The band gap and lattice parameter b of crystals of space group P2/c

None of the values in this table are measured. The band gap and lattice parameter b of these 13 crystals of space group P2/c come from PBE calculations carried out in the unnamed code.

| crystal | band gap (eV) | b (Å) |
|---|---|---|
| Ni3Cu3Ir2 | 0.000 | 5.2812 |
| TiTaV2C4 | 0.000 | 6.0735 |
| Al3Ag | 0.000 | 5.7398 |
| ZnSnO3 | 0.000 | 5.2978 |
| Fe3NiPt | 0.000 | 5.1628 |
| MnMoO4 | 0.218 | 5.7999 |
| KSbSe2 | 1.152 | 6.6297 |
| ScAlIn2N4 | 1.717 | 6.4136 |
| HfSnO4 | 3.175 | 5.6873 |
| GdTaO4 | 3.327 | 5.5843 |
| ScTaO4 | 4.085 | 5.7492 |
| YTaO4 | 4.091 | 5.5357 |
| LuTaO4 | 4.363 | 5.7722 |

The band gap and the lattice parameter b of these crystals do not follow each other in any clear way.